Below are the formation energy and density of 7 crystals that contain tantalum, each calculated with PBE using SIESTA.

| crystal | formation energy (eV/atom) | density (g/cm³) |
|---|---|---|
| TiTa2W (C2/c) | 0.00 | 14.219 |
| TiTa2Co8Ir (Cm) | −0.27 | 12.110 |
| TaVRe (Imma) | −0.27 | 14.595 |
| TaAl3 (I4/mmm) | −0.33 | 6.801 |
| Ti3Ta5C4 (P3m1) | −0.60 | 11.244 |
| TaMo2N3 (R32) | −0.80 | 10.946 |
| TaNbO4F2 (Pmma) | −2.86 | 5.030 |

Of all entries, TaVRe shows the highest density, 14.595 g/cm³. At the other end is TaNbO4F2, with 5.030 g/cm³. As a rule, the density is higher where the formation energy is higher, with some exceptions. I note an exception in TiTa2W and TaVRe. The formation energy is 0.00 eV/atom for TiTa2W and −0.27 eV/atom for TaVRe, and the density is 14.219 g/cm³ and 14.595 g/cm³, so the density of TiTa2W is lower. The crystals that contain titanium, 3 in number, average 12.524 g/cm³ in density, while the rest average 9.343 g/cm³.